## Calculated mean nearest-neighbour distance and density of states near the Fermi level for films with (001) faces

Using VASP at the PBE level, we computed the mean nearest-neighbour distance and density of states near the Fermi level of 12 films with (001) faces. The table collects these results.

```
crystal         crystal structure                     film  mean nearest-neighbour distance (Å)  DOS within 0.2 eV of the Fermi level (states/eV per atom)
ScSb(001)                       –  12 Å, Sc at the surface                                 2.90                                                        0.2
Ni(001)                       fcc                   10.5 Å                                 2.46                                                        1.7
Ta3Si4Ge2(001)                 C2                    6.7 Å                                 2.61                                                        0.8
AlCu2(001)                      –  11 Å, Al at the surface                                 2.57                                                        0.4
ZrSi2(001)                   Cmcm                    7.4 Å                                 2.53                                                        0.4
Al2Ga(001)                 I4/mmm                   17.6 Å                                 2.86                                                        0.4
Au(001)                       fcc                    6.2 Å                                 2.92                                                        0.4
NiAsSe(001)                 P2_13                    8.8 Å                                 2.38                                                        0.5
Fe4Co(001)                 I4/mmm                   14.3 Å                                 2.45                                                        1.0
PtBi2(001)                   Pa-3                   13.7 Å                                 2.77                                                        0.4
IrTe2(001)                   Pa-3                   13.1 Å                                 2.64                                                        0.5
Al2Ni(001)                   Immm                   16.0 Å                                 2.56                                                        0.5
```

- Of the crystals in the table, Au(001) has the largest mean nearest-neighbour distance, 2.92 Å, and NiAsSe(001) has the smallest, 2.38 Å.
- In most cases, the crystal with the higher density of states near the Fermi level has the smaller mean nearest-neighbour distance.
- IrTe2(001) and ZrSi2(001) go against this. The density of states near the Fermi level is higher for IrTe2(001) (0.5 states/eV per atom) than for ZrSi2(001) (0.4 states/eV per atom), whereas the mean nearest-neighbour distance of IrTe2(001), 2.64 Å, is larger than that of ZrSi2(001), 2.53 Å.
- Compare also Ni(001) with NiAsSe(001). With 1.7 states/eV per atom against 0.5 states/eV per atom, Ni(001) has the higher density of states near the Fermi level, while its mean nearest-neighbour distance is larger: 2.46 Å for Ni(001) and 2.38 Å for NiAsSe(001).